# Surface energy and mean nearest-neighbour distance across films with (100) faces that contain phosphorus

The table lists the surface energy and mean nearest-neighbour distance of 13 films with (100) faces that contain phosphorus, calculated with PET-MAD-S 1.6 in UPET.

| crystal | crystal structure | film | surface energy (J/m²) | mean nearest-neighbour distance (Å) |
|---|---|---|---|---|
| TaPO5(100) | P4/nmm | 16.2 Å | 1.46 | 1.6122 |
| CrP2(100) | C2/m | 3.5 Å | 1.37 | 2.2512 |
| RuP(100) | Pnma | 8.2 Å | 2.26 | 2.2896 |
| AlGa4P5(100) | I-4m2 | 5.8 Å | 0.95 | 2.3322 |
| Al2InP3(100) | Imm2 | 5.9 Å | 0.94 | 2.3655 |
| Zr4P4C(100) | I4/mmm | 6.9 Å | 0.92 | 2.4087 |
| Ga5SbAs2P2(100) | Imm2 | 6.0 Å | 0.74 | 2.4193 |
| SrPd2P2(100) | I4/mmm | 4.2 Å | 0.84 | 2.4364 |
| NbPSe(100) | Immm | 6.9 Å | 1.22 | 2.4375 |
| Al2InAs2P(100) | I-4m2 | 10.1 Å | 0.77 | 2.4390 |
| TaNbP2(100) | Imm2 | 8.3 Å | 2.79 | 2.4736 |
| Ta2AsP(100) | Imm2 | 10.1 Å | 2.54 | 2.4938 |
| In5Sb3P2(100) | Imm2 | 8.9 Å | 0.50 | 2.6233 |

The surface energy ranges from 0.50 J/m² for In5Sb3P2(100) to 2.79 J/m² for TaNbP2(100). Across these crystals, the mean nearest-neighbour distance does not follow the surface energy in any clear way. Crystals that contain tantalum (3 of them) reach a mean surface energy of 2.26 J/m², against 1.05 J/m² for the rest.